For 9 gold-doped crystals, the density of states near the Fermi level and change in volume per atom were computed at the PBEsol level in VASP 6.6.1 and are listed here.

```
crystal  crystal structure                      defect  DOS within 0.4 eV of the Fermi level (states/eV per atom)  change in volume (%)
SrZn13               Fm-3c  Au-doped, cell of 28 atoms                                                      0.160                  1.70
PdAs2                 Pa-3  Au-doped, cell of 24 atoms                                                      0.259                  1.18
Al2Cu         antifluorite  Au-doped, cell of 24 atoms                                                      0.277                  1.98
CoIrSi4               R-3m  Au-doped, cell of 24 atoms                                                      0.279                  1.52
Al3Rh           Cu3Au type  Au-doped, cell of 32 atoms                                                      0.347                  1.50
MgAl7                 R-3m  Au-doped, cell of 32 atoms                                                      0.396                 -1.82
Mg                     fcc  Au-doped, cell of 27 atoms                                                      0.467                 -2.87
CaMg3                Fm-3m  Au-doped, cell of 32 atoms                                                      0.528                 -2.36
Ta                     bcc  Au-doped, cell of 32 atoms                                                      1.135                 -0.28
```

There was a general trend in the table for the change in volume per atom to be smaller when the density of states near the Fermi level was higher. Au-doped CoIrSi4 and Au-doped PdAs2 went against the tendency. The density of states near the Fermi level was higher for Au-doped CoIrSi4 (0.279 states/eV per atom) than for Au-doped PdAs2 (0.259 states/eV per atom), while the change in volume per atom of Au-doped CoIrSi4 (1.52 %) was larger than that of Au-doped PdAs2 (1.18 %). At the top of the range for density of states near the Fermi level was Au-doped Ta with 1.135 states/eV per atom. At the bottom was Au-doped SrZn13 with 0.160 states/eV per atom.